**Point defects in crystals that contain iridium: change in volume per atom, distance to the site's neighbours and density of states near the Fermi level**

For 17 point defects in crystals that contain iridium, this entry gives change in volume per atom, distance to the site's neighbours and density of states near the Fermi level as obtained from r2SCAN calculations in the unnamed plane-wave code.

```
crystal      crystal structure                                                               defect  change in volume (%)  mean distance to neighbours (Å)  DOS within 0.4 eV of the Fermi level (states/eV per atom)
ScIrAs                   P-62m                                                              11.1% S                  0.45                           2.6379                                                      0.373
Pt3IrSi4                    Pm                                                             8.33% Ga                  0.71                           2.7053                                                      0.220
Ti3IrSi4                    Pm                                                             12.5% Bi                  8.63                           2.9230                                                      0.552
LaGa2PtIr                 Cmme                                           Ge-doped, cell of 30 atoms                 -0.14                           2.4754                                                      0.496
Nb3Ir                    Pm-3n                                                               25% Pt                  0.39                           2.8995                                                      0.776
PtIr7                     C2/m                                           Ga-doped, cell of 32 atoms                 -0.24                           2.7195                                                      0.926
TiIrO4                    Cmmm                                            H-doped, cell of 24 atoms                 -0.41                           1.9437                                                      0.295
Al3Ir                 P6_3/mmc                                                             12.5% Co                 -1.16                           2.6089                                                      0.195
CrIr3               Cu3Au type                                            W-doped, cell of 32 atoms                  0.72                           2.7065                                                      0.687
Ni2PtIrSi4                  Pm                                           Al-doped, cell of 32 atoms                  1.54                           2.6332                                                      0.284
Ir                         fcc                                           As-doped, cell of 36 atoms                  0.27                           2.7374                                                      0.916
PaIr3                   P4/mmm  Ni-doped, +2.4% biaxial strain in the (001) plane, cell of 32 atoms                 -0.45                           2.8726                                                      0.541
YIr2Si2                 I4/mmm                                           Sn-doped, cell of 25 atoms                  2.74                           2.5932                                                      0.296
Al3Cu2PtIr2               Cmm2                                           Zn-doped, cell of 32 atoms                 -0.03                           2.6755                                                      0.342
NiIr2RuSi8                Cmmm                                           Zn-doped, cell of 24 atoms                  0.76                           2.5114                                                      0.255
ThIr2              cubic Laves                                           La-doped, cell of 24 atoms                  0.16                           3.2239                                                      0.778
Al4CuIr                   R-3m                                           Ag-doped, cell of 24 atoms                  1.32                           2.6444                                                      0.356
```

Crystals with a higher density of states near the Fermi level tend to have a larger distance to the site's neighbours as well. Against the trend, Ge-doped LaGa2PtIr combines a higher density of states near the Fermi level than Pt3IrSi4 with 8.33% Ga (0.496 states/eV per atom versus 0.220 states/eV per atom) with a smaller distance to the site's neighbours (2.4754 Å versus 2.7053 Å). A further exception is Ga-doped PtIr7: its density of states near the Fermi level of 0.926 states/eV per atom is higher than the 0.552 states/eV per atom of Ti3IrSi4 with 12.5% Bi, yet its distance to the site's neighbours of 2.7195 Å is smaller than that of Ti3IrSi4 with 12.5% Bi (2.9230 Å). Similar density of states near the Fermi level does not imply similar distance to the site's neighbours: H-doped TiIrO4 (0.295 states/eV per atom, 1.9437 Å) and Sn-doped YIr2Si2 (0.296 states/eV per atom, 2.5932 Å) show this.